## Worked example: minimum optical phonon frequency and volume per atom of crystals that contain vanadium

The values in the table are not measured but calculated: minimum optical phonon frequency and volume per atom for 7 crystals that contain vanadium, obtained with PET-OMat-S in UPET 0.3.1. No calculation is needed for the mean atomic mass, which is determined by the formula alone.

| crystal | structure | min. optical phonon at Γ (cm⁻¹) | mean atomic mass (u) | volume per atom (Å³) |
|---|---|---|---|---|
| HfVMo2 | P2/m | 121.02 | 105.3 | 16.46 |
| V3WSi2C2 | P3m1 | 98.75 | 52.1 | 11.77 |
| NbV2 | P-3m1 | -118.98 | 64.9 | 15.64 |
| VPd2Pb | Heusler | 77.70 | 117.7 | 17.58 |
| VAlO3 | cubic perovskite | -274.96 | 25.2 | 9.65 |
| HfV2CN2 | I4/mmm | 56.91 | 53.4 | 10.18 |
| RbVCuN2 | P-4m2 | 58.14 | 45.6 | 16.41 |

The largest volume per atom in the table is that of VPd2Pb, at 17.58 Å³. At the other end stands VAlO3, with 9.65 Å³. As a rule, the mean atomic mass and the volume per atom rise together here, although the rule need not hold for every pair. Check HfV2CN2 and RbVCuN2 for yourself. HfV2CN2 has the higher mean atomic mass (53.4 u, against 45.6 u for RbVCuN2), yet its volume per atom (10.18 Å³) is smaller than that of RbVCuN2 (16.41 Å³).

In the table of phonon frequencies, a negative entry stands for an imaginary frequency. An imaginary frequency tells us that the structure is not stable in this form.